## Computed formation energy, lattice parameter a and density for crystals with the Heusler structure that contain platinum

For 9 crystals with the Heusler structure that contain platinum, the formation energy, lattice parameter a and density were calculated with PET-OMat-S. The calculations were performed with UPET, and the results are collected in the table.

| crystal | formation energy (eV/atom) | a (Å) | density (g/cm³) |
|---|---|---|---|
| MnPt2Sn | -0.36 | 6.4475 | 13.97 |
| CuAgPt2 | 0.09 | 6.2527 | 15.26 |
| MnPt2Sb | -0.23 | 6.5063 | 13.67 |
| MnAlPt2 | -0.70 | 6.1928 | 13.20 |
| FeCo2Pt | 0.01 | 5.8639 | 12.15 |
| Al2NiPt | -0.81 | 5.9946 | 9.49 |
| Ti2PtMo | -0.64 | 6.2887 | 10.33 |
| LiIn2Pt | -0.51 | 6.6098 | 9.93 |
| Ti2CrPt | -0.53 | 6.1793 | 9.65 |

In general, a higher density is accompanied by a higher formation energy. An exception to this trend is MnAlPt2: its density is higher than that of LiIn2Pt (13.20 g/cm³ vs 9.93 g/cm³), yet its formation energy is lower (-0.70 eV/atom vs -0.51 eV/atom). Of the crystals listed, CuAgPt2 has the highest formation energy (0.09 eV/atom) and Al2NiPt the lowest formation energy (-0.81 eV/atom).